**Calculated band gap, volume per atom and formation energy of crystals of space group I4/mcm that contain oxygen**

In the following table I have gathered the band gap, volume per atom and formation energy of 14 crystals of space group I4/mcm that contain oxygen, which were obtained from PBE calculations carried out in the unnamed plane-wave code.

| crystal | band gap (eV) | volume per atom (Å³) | formation energy (eV/atom) |
|---|---|---|---|
| SrRuO3 | 0.0 | 12.4 | -1.777 |
| LaTiO3 | 0.0 | 12.4 | -3.193 |
| AlGaO3 | 0.6 | 9.8 | -1.968 |
| KBa4Bi3O | 0.8 | 39.0 | -1.266 |
| ScBiO3 | 1.0 | 13.3 | -2.205 |
| KBa4Sb3O | 1.0 | 37.1 | -1.349 |
| KBa4P3O | 1.3 | 30.0 | -1.314 |
| AlBiO3 | 1.6 | 11.0 | -2.011 |
| SrTiO3 | 1.9 | 12.2 | -3.141 |
| LuScO3 | 2.7 | 12.4 | -3.224 |
| LaAlO3 | 3.6 | 11.1 | -3.273 |
| SrZrO3 | 3.7 | 14.2 | -3.279 |
| YAlO3 | 3.7 | 10.3 | -3.250 |
| SrHfO3 | 4.1 | 14.0 | -3.324 |

The formation energy and the band gap appear to be inversely linked, since a higher formation energy generally comes with a smaller band gap in this set. One exception can be seen when comparing KBa4P3O with LaTiO3. Although KBa4P3O has the higher formation energy (-1.314 eV/atom against -3.193 eV/atom), its band gap of 1.3 eV is larger than that of LaTiO3, which is 0.0 eV. Band gaps calculated with PBE are usually smaller than the measured ones. Whether all of these crystals can be made is not something these calculations can show, and some of them are purely hypothetical.